In the following table, 6 crystals that contain nitrogen are compared by their shear modulus, mean nearest-neighbour distance, Poisson's ratio and bulk modulus, as calculated with SOGGA11 in VASP 6.6.1.

```
crystal,structure,shear modulus (GPa),mean nearest-neighbour distance (Å),Poisson's ratio,bulk modulus (GPa)
TaN,rock salt,142.6,2.20,0.320,350
ScInN2,P4/nmm,131.7,2.25,0.227,197
HfN,NiAs type,179.0,2.26,0.234,277
B3PN2,Imm2,253.1,1.63,0.156,284
Mg3BN3,P4/mmm,42.4,1.76,0.338,116
HfN,rock salt,189.1,2.26,0.227,283
```

The highest Poisson's ratio belongs to Mg3BN3 (0.338), the lowest to B3PN2 (0.156). Crystals with a higher shear modulus generally have a lower Poisson's ratio. Against this tendency, the Poisson's ratio of HfN (NiAs type) is higher than that of ScInN2, 0.234 as opposed to 0.227, even though HfN (NiAs type) has the higher shear modulus of the two (179.0 GPa as opposed to 131.7 GPa).